### The lattice parameter a and density of crystals of space group Fm-3m that contain iodine

The table covers 13 crystals of space group Fm-3m that contain iodine. Its columns give the lattice parameter a and density. Every value comes from a calculation with r2SCAN in the unnamed plane-wave code.

| crystal | a (Å) | density (g/cm³) |
|---|---|---|
| LiTl2SbI6 | 11.7739 | 5.286 |
| Cs2InCuI6 | 11.6732 | 5.034 |
| Rb2LiSbI6 | 11.9319 | 4.149 |
| Cs2ZrI6 | 11.8235 | 4.495 |
| Cs2SnI6 | 11.8397 | 4.586 |
| K2LiSbI6 | 11.8894 | 3.827 |
| Cs2PtI6 | 11.5669 | 5.246 |
| Cs2InAgI6 | 11.9066 | 4.918 |
| Cs2LiSbI6 | 12.0097 | 4.433 |
| Cs2LiLaI6 | 12.2455 | 4.243 |
| Cs2GePbI6 | 12.2697 | 4.700 |
| K3MoI6 | 12.1930 | 3.571 |
| Cs2AlCuI6 | 11.4336 | 4.967 |

The density is highest for LiTl2SbI6 and lowest for K3MoI6. The values are 5.286 g/cm³ and 3.571 g/cm³. The density tends to fall as the lattice parameter a rises. It is mostly lower where the lattice parameter a is larger.

Check Cs2GePbI6 and K2LiSbI6 for yourself. Cs2GePbI6 has the larger lattice parameter a (12.2697 Å, against 11.8894 Å for K2LiSbI6), yet its density (4.700 g/cm³) is higher than that of K2LiSbI6 (3.827 g/cm³). Going down a group changes one element in K2LiSbI6 3.827 g/cm³, Rb2LiSbI6 4.149 g/cm³, Cs2LiSbI6 4.433 g/cm³. The density increases at each step.